Calculated values of density and band gap are given below for 21 crystals of space group Cmm2 that contain oxygen. All calculations used PBE and were run in VASP 6.6.1.

\begin{tabular}{lrr}
\hline
crystal & density (g/cm³) & band gap (eV) \\
\hline
Na2Ag2TeO & 3.88 & 1.472 \\
Ti2VMoO8 & 4.75 & 0.000 \\
TiNbV2O8 & 4.78 & 0.000 \\
WMoO6 & 5.41 & 1.157 \\
Si2GeSnO8 & 5.45 & 2.098 \\
HfTi2VO8 & 5.68 & 0.000 \\
HfTiV2O8 & 5.78 & 0.000 \\
ZrHfTi2O8 & 5.80 & 2.264 \\
ZrHfSi2O8 & 6.06 & 2.881 \\
HfSi2SnO8 & 6.50 & 2.435 \\
Ti2IrRuO8 & 6.63 & 0.000 \\
ZrHfGe2O8 & 6.64 & 2.313 \\
ZrHfSn2O8 & 6.87 & 2.420 \\
ZrHf2TiO8 & 7.03 & 2.482 \\
HfTaNbVO8 & 7.31 & 0.000 \\
Hf2SiGeO8 & 7.55 & 2.606 \\
W2SiGeO8 & 8.13 & 0.000 \\
Nb2IrWO8 & 8.20 & 0.000 \\
Zr2Hf2H7O & 8.28 & 0.000 \\
TiIr2RuO8 & 8.42 & 0.000 \\
HfTiW2O8 & 8.57 & 0.000 \\
\hline
\end{tabular}

At the top of the range for density is HfTiW2O8, with 8.57 g/cm³. At the bottom is Na2Ag2TeO, with 3.88 g/cm³. In this table there is no clear relationship between density and band gap. Averaged over the 3 crystals that contain iridium, the density is 7.75 g/cm³. For the others the mean is 6.36 g/cm³. A similar density does not guarantee a similar band gap. HfSi2SnO8 (6.50 g/cm³) and Ti2IrRuO8 (6.63 g/cm³) have band gaps of 2.435 eV and 0.000 eV respectively.